Calculations with vdW-DF-cx in SIESTA provided the density and volume per atom of the 11 crystals of space group P-6m2 in the table. Mean atomic masses were computed from the formula of each crystal and are not results of the calculations.

| crystal | density (g/cm³) | volume per atom (Å³) | mean atomic mass (u) |
|---|---|---|---|
| Sc2AlP3 | 3.20 | 18.1 | 35.0 |
| ZnSnS2 | 3.84 | 26.8 | 62.1 |
| Sc3GaN4 | 4.21 | 12.8 | 32.6 |
| AlBSbN | 4.36 | 16.5 | 43.4 |
| ZnSiN2 | 4.37 | 11.6 | 30.4 |
| Sc2AlAs3 | 4.69 | 20.2 | 56.9 |
| Sc2AlSb3 | 5.33 | 25.1 | 80.4 |
| TaMo3S8 | 5.60 | 17.9 | 60.4 |
| ZrMoTe2S2 | 6.33 | 22.2 | 84.4 |
| Sc2AlBi3 | 7.57 | 27.2 | 124.0 |
| TaMoSe4 | 7.79 | 21.1 | 98.8 |

Sc2AlBi3 has the largest volume per atom of all entries, 27.2 Å³, while ZnSiN2 has the smallest volume per atom, 11.6 Å³. In general, the mean atomic mass is higher where the volume per atom is larger. An exception is ZnSnS2: its volume per atom is larger than that of TaMoSe4 (26.8 Å³ against 21.1 Å³), yet its mean atomic mass is lower (62.1 u against 98.8 u). A similar volume per atom does not imply a similar mean atomic mass, as seen for ZnSnS2 (26.8 Å³, 62.1 u) and Sc2AlBi3 (27.2 Å³, 124.0 u). The mean volume per atom is 13.6 Å³ over the 3 entries that contain nitrogen and 22.3 Å³ over all other entries.